## Calculated defect formation energy, gap between filled and empty levels and outward shift of the neighbours of point defects in crystals that contain gallium

Listed below are 11 point defects in crystals that contain gallium together with their defect formation energy, gap between filled and empty levels and outward shift of the neighbours. Each value is the result of an r2SCAN calculation performed in the unnamed code.

```
crystal,crystal structure,defect,defect formation energy (eV),gap between filled and empty levels (eV),mean outward shift of neighbours (Å)
Y3Al2GaIn2N8,Cm,"Y-on-In antisite (site 2 of 2), cell of 32 atoms",-4.0,1.794,0.05
Al5GaAs3P3,P3m1,"Ga-on-Al antisite (site 3 of 5), cell of 48 atoms",0.4,1.655,0.00
ZnGaAgSe3,Cm,"Ga-on-Ag antisite, cell of 36 atoms",0.9,0.919,0.00
K2Ga3,I4/mmm,"Ga vacancy (5-fold site), cell of 29 atoms",1.0,0.000,-0.45
YGaIn2N4,Cm,"Ga-on-Y antisite, cell of 32 atoms",2.2,0.746,-0.21
GaBAs2,R3m,"As-on-Ga antisite, cell of 28 atoms",2.4,0.368,0.12
AlGa7As8,Pm,"As vacancy (site 6 of 6), cell of 31 atoms",3.8,0.000,-0.20
Ga2AsP,P-4m2,"P vacancy, cell of 31 atoms",4.0,0.000,-0.16
Ga3As2P,I-4m2,"Ga vacancy (next to 2 As and 2 P), cell of 29 atoms",4.2,0.000,-0.16
GaAlN2,P-4m2,"N vacancy (next to 2 Al and 2 Ga), cell of 31 atoms",5.1,0.000,-0.03
Al2GaInO6,R3,"In vacancy, cell of 39 atoms",8.4,0.394,0.09
```

There is a general tendency for the defect formation energy to be lower in crystals with a larger gap between filled and empty levels. One departure from the trend concerns the In vacancy in Al2GaInO6 and the Ga vacancy in K2Ga3. With a gap between filled and empty levels of 0.394 eV, the In vacancy in Al2GaInO6 lies above the Ga vacancy in K2Ga3 at 0.000 eV, but its defect formation energy, 8.4 eV, is higher than that of the Ga vacancy in K2Ga3, 1.0 eV. The 3 crystals that contain indium have a mean gap between filled and empty levels of 0.978 eV, compared with 0.368 eV for the remaining ones. The defects considered are neutral. Their energies are given relative to the pure elements, with which atoms are exchanged.